Maximum atomic spin moment and maximum gap near the Fermi level in a set of point defects in crystals that contain germanium

Below you'll find maximum atomic spin moment and maximum gap near the Fermi level of 10 point defects in crystals that contain germanium, as calculated with PBEsol in SIESTA. Structures came from an earlier relaxation with PBE.

```json
[
  {"crystal": "HfGeO4", "crystal structure": "Cmmm", "defect": "6.25% N", "max. spin moment of an atom (μB)": 0.715, "max. gap near the Fermi level (eV)": 0.5},
  {"crystal": "ZrHfGe2O8", "crystal structure": "I-4", "defect": "Ga-doped, cell of 24 atoms", "max. spin moment of an atom (μB)": 0.114, "max. gap near the Fermi level (eV)": 3.8},
  {"crystal": "Ti2Pt2SiGe", "crystal structure": "R3m", "defect": "V-doped, −0.8% biaxial strain in the (0001) plane, cell of 24 atoms", "max. spin moment of an atom (μB)": 1.177, "max. gap near the Fermi level (eV)": 0.5},
  {"crystal": "Zr3GeO8", "crystal structure": "I-42m", "defect": "Nb-doped, cell of 24 atoms", "max. spin moment of an atom (μB)": 0.689, "max. gap near the Fermi level (eV)": 3.1},
  {"crystal": "Si3GeO8", "crystal structure": "P-4", "defect": "B-doped, cell of 24 atoms", "max. spin moment of an atom (μB)": 0.415, "max. gap near the Fermi level (eV)": 4.4},
  {"crystal": "CrGeTe3", "crystal structure": "–", "defect": "Sc-doped, sheet, cell of 30 atoms", "max. spin moment of an atom (μB)": 3.373, "max. gap near the Fermi level (eV)": 0.4},
  {"crystal": "Ge3N4", "crystal structure": "P6_3/m", "defect": "N vacancy (site 1 of 2), cell of 41 atoms", "max. spin moment of an atom (μB)": 0.149, "max. gap near the Fermi level (eV)": 1.2},
  {"crystal": "HfSiGe2Sn4O16", "crystal structure": "Fmmm", "defect": "Sn vacancy (site 1 of 2), cell of 23 atoms", "max. spin moment of an atom (μB)": 0.461, "max. gap near the Fermi level (eV)": 1.5},
  {"crystal": "Ga4GeO8", "crystal structure": "C2/m", "defect": "Ga vacancy (6-fold site), cell of 25 atoms", "max. spin moment of an atom (μB)": 0.661, "max. gap near the Fermi level (eV)": 1.8},
  {"crystal": "Si5Ge7N16", "crystal structure": "P1", "defect": "C-doped, cell of 28 atoms", "max. spin moment of an atom (μB)": 0.583, "max. gap near the Fermi level (eV)": 2.0}
]
```

Of all entries, B-doped Si3GeO8 shows the largest maximum gap near the Fermi level, 4.4 eV, and Sc-doped CrGeTe3 the smallest, 0.4 eV. Mostly, the crystals with a larger maximum gap near the Fermi level show a smaller maximum atomic spin moment. Against the tendency, Nb-doped Zr3GeO8 and the N vacancy in Ge3N4 stand the other way round in maximum atomic spin moment: Nb-doped Zr3GeO8 has the larger maximum gap near the Fermi level (3.1 eV vs. 1.2 eV), but a maximum atomic spin moment of 0.689 μB, which is larger than 0.149 μB. Splitting the table, the 6 crystals that contain oxygen average 2.5 eV in maximum gap near the Fermi level, and the others 1.0 eV.